## Density of states near the Fermi level and surface energy of films with (010) faces that contain nickel

The table below holds the density of states near the Fermi level and surface energy for 12 films with (010) faces that contain nickel. All values are computed with PBE in VASP.

| crystal | crystal structure | film | DOS within 0.2 eV of the Fermi level (states/eV per atom) | surface energy (J/m²) |
|---|---|---|---|---|
| NiPtSn2(010) | Pnnm | 7.1 Å | 0.5 | 0.927 |
| VNiPt(010) | Imm2 | 9.1 Å | 1.3 | 2.715 |
| FeNi(010) | Cmmm | 16.1 Å | 0.8 | 2.194 |
| ScNiSi(010) | Pnma | 4.0 Å | 0.6 | 1.769 |
| Zr2HfAl3Ni3(010) | Amm2 | 5.9 Å | 1.0 | 2.103 |
| NiPdSiGe(010) | P2_1/m | 6.9 Å | 0.5 | 1.315 |
| YNi(010) | Pnma | 6.2 Å | 0.7 | 1.265 |
| Fe3Ni2(010) | Fmmm | 3.8 Å | 1.1 | 2.205 |
| CoNiB(010) | Ima2 | 7.5 Å | 1.0 | 2.712 |
| Al6CoNi3Ru2(010) | Cmmm | 12.5 Å | 0.4 | 1.796 |
| CoNi2Pd(010) | C2/m | 7.8 Å | 1.4 | 1.931 |
| NiPtRu2(010) | C2/m | 5.4 Å | 1.9 | 2.374 |

Most crystals with a higher surface energy also come out with a higher density of states near the Fermi level. Against this tendency, the density of states near the Fermi level of CoNiB(010) (1.0 states/eV per atom) is lower than that of CoNi2Pd(010) (1.4 states/eV per atom), although CoNiB(010) has a higher surface energy (2.712 J/m² against 1.931 J/m²). Al6CoNi3Ru2(010) is a further exception when compared with YNi(010). Its surface energy of 1.796 J/m² is higher than the 1.265 J/m² of YNi(010), and still its density of states near the Fermi level of 0.4 states/eV per atom is lower than the 0.7 states/eV per atom of YNi(010). The mean density of states near the Fermi level comes to 1.2 states/eV per atom over the 3 crystals that contain platinum, and to 0.8 states/eV per atom over all others.